### Calculated density of states near the Fermi level, mean nearest-neighbour distance and density for crystals of two elements

Here are 16 crystals of two elements. The columns show density of states near the Fermi level, mean nearest-neighbour distance and density. These are calculated values. The method is PBE, and the program is VASP. The atomic mass values are not results of the calculations. They follow from the composition in the formula.

<table>
<tr><th>crystal</th><th>DOS within 0.2 eV of the Fermi level (states/eV per atom)</th><th>mean nearest-neighbour distance (Å)</th><th>density (g/cm³)</th><th>mean atomic mass (u)</th></tr>
<tr><td>GaPb3 (P6_3/mmc)</td><td>0.56</td><td>3.39</td><td>9.792</td><td>172.83</td></tr>
<tr><td>Al5Ni (P4/mmm)</td><td>0.39</td><td>2.67</td><td>3.568</td><td>32.27</td></tr>
<tr><td>LiMg (R-3m)</td><td>0.41</td><td>3.09</td><td>1.231</td><td>15.62</td></tr>
<tr><td>NdSe (rock salt)</td><td>2.14</td><td>3.02</td><td>6.752</td><td>111.61</td></tr>
<tr><td>NbRe2 (I4/mmm)</td><td>0.80</td><td>2.75</td><td>16.163</td><td>155.11</td></tr>
<tr><td>ScNi2 (cubic Laves)</td><td>0.76</td><td>2.59</td><td>6.519</td><td>54.11</td></tr>
<tr><td>LaHg2 (P6/mmm)</td><td>0.76</td><td>3.11</td><td>11.036</td><td>180.03</td></tr>
<tr><td>TaW3 (Ama2)</td><td>0.65</td><td>2.64</td><td>18.012</td><td>183.12</td></tr>
<tr><td>NbGe3 (Pm-3n)</td><td>1.11</td><td>2.67</td><td>7.437</td><td>77.70</td></tr>
<tr><td>Al2Ga (CdI2 type)</td><td>0.38</td><td>2.88</td><td>4.003</td><td>41.23</td></tr>
<tr><td>V2B3 (Cmcm)</td><td>0.40</td><td>1.95</td><td>5.352</td><td>26.86</td></tr>
<tr><td>HfNb (Cmmm)</td><td>1.66</td><td>2.95</td><td>11.299</td><td>135.70</td></tr>
<tr><td>Ge7Sn3 (R3m)</td><td>0.12</td><td>2.57</td><td>5.196</td><td>86.45</td></tr>
<tr><td>Mg3S2 (R32)</td><td>0.41</td><td>2.56</td><td>2.148</td><td>27.41</td></tr>
<tr><td>PtIr (C2/m)</td><td>1.31</td><td>2.71</td><td>21.356</td><td>193.65</td></tr>
<tr><td>AgRh3 (P4/mmm)</td><td>1.09</td><td>2.68</td><td>11.600</td><td>104.15</td></tr>
</table>

NdSe has the highest density of states near the Fermi level in the table, at 2.14 states/eV per atom. Ge7Sn3 has the lowest, at 0.12 states/eV per atom. The density tends to follow the density of states near the Fermi level. Crystals whose density of states near the Fermi level is higher mostly have a density that is higher. NdSe and TaW3 break this trend. NdSe has the higher density of states near the Fermi level of the two, 2.14 states/eV per atom against 0.65 states/eV per atom. Yet its density is lower: 6.752 g/cm³ against 18.012 g/cm³. LiMg and Ge7Sn3 likewise go against the tendency. The density of states near the Fermi level of LiMg is 0.41 states/eV per atom, and that of Ge7Sn3 is 0.12 states/eV per atom. The higher density of states near the Fermi level belongs to LiMg. Even so, LiMg has the lower density. Its value is 1.231 g/cm³, compared with 5.196 g/cm³ for Ge7Sn3. Split the table into two groups. The 3 crystals that contain niobium have a mean density of states near the Fermi level of 1.19 states/eV per atom. The rest average 0.72 states/eV per atom.

Volumes from PBE tend to be a little too large. Densities are then a little too low.